**Exercise on copper-doped crystals that contain oxygen: change in volume per atom and gap between filled and empty levels**

We start from 9 copper-doped crystals that contain oxygen. For each of them the table gives the change in volume per atom and gap between filled and empty levels, calculated at the r2SCAN level with the unnamed code.

| crystal | crystal structure | defect | change in volume (%) | gap between filled and empty levels (eV) |
|---|---|---|---|---|
| In2O3 | R-3c | Cu-doped, cell of 30 atoms | -2.126 | 1.3 |
| MgZn4O5 | I4/mmm | Cu-doped, cell of 50 atoms | -0.081 | 0.7 |
| Nb2O5 | C2/c | Cu-doped, cell of 42 atoms | -0.424 | 0.7 |
| Mg2Zn3O5 | Imm2 | Cu-doped, cell of 30 atoms | -0.319 | 0.6 |
| Mg2Zn5O7 | R3m | Cu-doped, cell of 42 atoms | -0.076 | 0.3 |
| MgRh2O4 | spinel | Cu-doped, cell of 56 atoms | -0.120 | 0.0 |
| Ti2MnNiO6 | R3 | Cu-doped, cell of 40 atoms | -0.067 | 0.0 |
| GeO2 | Pbcn | Cu-doped, cell of 24 atoms | 0.587 | 0.0 |
| MgSnO3 | R-3 | Cu-doped, cell of 40 atoms | 0.027 | 0.0 |

Compare the change in volume per atom with the gap between filled and empty levels: where the first is larger, the second is usually smaller. A counterexample is found in Cu-doped Mg2Zn5O7 and Cu-doped MgRh2O4: -0.076 % against -0.120 % in change in volume per atom, so Cu-doped Mg2Zn5O7 has the larger change in volume per atom, but 0.3 eV against 0.0 eV in gap between filled and empty levels, so its gap between filled and empty levels is larger. The change in volume per atom ranges from -2.126 % for Cu-doped In2O3 to 0.587 % for Cu-doped GeO2.